I calculated the density, elastic constant C12 and maximum zone-centre phonon frequency without LO shift of 9 crystals that contain strontium with SevenNet-l3i5, using SevenNet 0.13.0, and put the results in the table below. I didn't compute the mean atomic mass. It is simply worked out from the formula.

<table>
<tr><th>crystal</th><th>structure</th><th>mean atomic mass (u)</th><th>density (g/cm³)</th><th>C12 (GPa)</th><th>max. phonon at Γ, no LO shift (cm⁻¹)</th></tr>
<tr><td>Sr2NbGaO6</td><td>P4/mmm</td><td>43.39</td><td>5.55</td><td>92.22</td><td>730.0</td></tr>
<tr><td>SrHf2SnO6</td><td>P4/mmm</td><td>65.93</td><td>7.71</td><td>85.05</td><td>729.1</td></tr>
<tr><td>Sr2NbRuO6</td><td>P4/mmm</td><td>46.52</td><td>5.86</td><td>106.19</td><td>719.2</td></tr>
<tr><td>Sr2TiGeO6</td><td>P-3m1</td><td>39.17</td><td>4.77</td><td>41.18</td><td>674.1</td></tr>
<tr><td>SrZn2CO</td><td>P3m1</td><td>49.28</td><td>5.49</td><td>731.61</td><td>573.7</td></tr>
<tr><td>BaSrHf2S6</td><td>P-6m2</td><td>77.43</td><td>5.11</td><td>35.85</td><td>369.9</td></tr>
<tr><td>Sr2Cd5Co5</td><td>P-6m2</td><td>86.00</td><td>7.00</td><td>35.74</td><td>315.0</td></tr>
<tr><td>SrSnF4</td><td>R-3m</td><td>47.05</td><td>4.65</td><td>50.61</td><td>281.2</td></tr>
<tr><td>SrTl</td><td>CsCl type</td><td>146.00</td><td>6.96</td><td>22.10</td><td>69.7</td></tr>
</table>

As a rough trend, the entries with a higher maximum zone-centre phonon frequency without LO shift also have a higher elastic constant C12. One case that doesn't fit is SrHf2SnO6 compared with SrZn2CO. The maximum zone-centre phonon frequency without LO shift of SrHf2SnO6 is 729.1 cm⁻¹ and that of SrZn2CO is 573.7 cm⁻¹, but the elastic constant C12 of SrHf2SnO6 (85.05 GPa) is lower than the 731.61 GPa of SrZn2CO. Another exception is BaSrHf2S6: its maximum zone-centre phonon frequency without LO shift is higher than that of SrSnF4 (369.9 cm⁻¹ against 281.2 cm⁻¹), yet its elastic constant C12 is lower (35.85 GPa against 50.61 GPa). The elastic constant C12 ranges from 22.10 GPa for SrTl up to 731.61 GPa for SrZn2CO.